Computed with r2SCAN (unnamed code): band gap and mean nearest-neighbour distance for 12 crystals of space group P-4m2. Mean atomic mass comes straight from the formula, not from the calculations.

```
crystal      band gap (eV)  mean nearest-neighbour distance (Å)  mean atomic mass (u)
Gd2MnCoPb2            0.00                               2.8937                   140
ZnBeSe2               3.02                               2.3085                    58
Sc3AgAs2Se2           1.35                               2.6086                    69
GeC3                  1.64                               1.7230                    27
SiSn3                 0.00                               2.6874                    96
MgZnO2                2.52                               1.9679                    30
Hg4Te3Se              0.00                               2.7905                   158
AlBN2                 3.63                               1.6948                    16
Ti2Pt2SiGe            1.07                               2.5499                    98
NbBiO4                0.74                               2.1183                    61
ZrGeO4                1.73                               1.9387                    38
MoSiC2                0.00                               1.9399                    37
```

Where the mean nearest-neighbour distance is larger, the mean atomic mass is mostly higher as well. Compare MgZnO2 and ZrGeO4: the mean nearest-neighbour distance of MgZnO2 is larger (1.9679 Å against 1.9387 Å), while its mean atomic mass is lower (30 u against 38 u). The mean nearest-neighbour distance ranges from 1.6948 Å for AlBN2 to 2.8937 Å for Gd2MnCoPb2.